Calculated density of states near the Fermi level and work function of films with (100) faces

The density of states near the Fermi level and work function in this table rest on calculations with AM05 in SIESTA and cover 6 films with (100) faces. The geometries rest on a prior relaxation with PBEsol, a different method from the one used for the values.

| crystal | crystal structure | film | DOS within 0.2 eV of the Fermi level (states/eV per atom) | work function (eV) |
|---|---|---|---|---|
| Ti2Pd(100) | I4/mmm | 4.6 Å | 1.6 | 3.201 |
| SrCu2O3(100) | Pmmn | 5.9 Å | 0.6 | 3.839 |
| NiSi(100) | Pnma | 7.6 Å | 0.6 | 4.625 |
| InNi2Sb(100) | Pmn2_1 | 7.6 Å | 0.6 | 4.260 |
| LaFeGe3(100) | I4mm | 6.5 Å | 0.8 | 3.719 |
| NiPdSi2(100) | Pmn2_1 | 8.5 Å | 0.4 | 4.579 |

At 1.6 states/eV per atom, the density of states near the Fermi level of Ti2Pd(100) is the highest in the table. The lowest density of states near the Fermi level belongs to NiPdSi2(100), with 0.4 states/eV per atom. As a rule, the work function is smaller where the density of states near the Fermi level is higher, with some exceptions. Against the trend, the work function of NiSi(100) is larger than that of NiPdSi2(100), 4.625 eV against 4.579 eV, although its density of states near the Fermi level is higher, 0.6 states/eV per atom against 0.4 states/eV per atom. The mean density of states near the Fermi level is 0.5 states/eV per atom for the 3 crystals that contain nickel and 1.0 states/eV per atom for all other entries.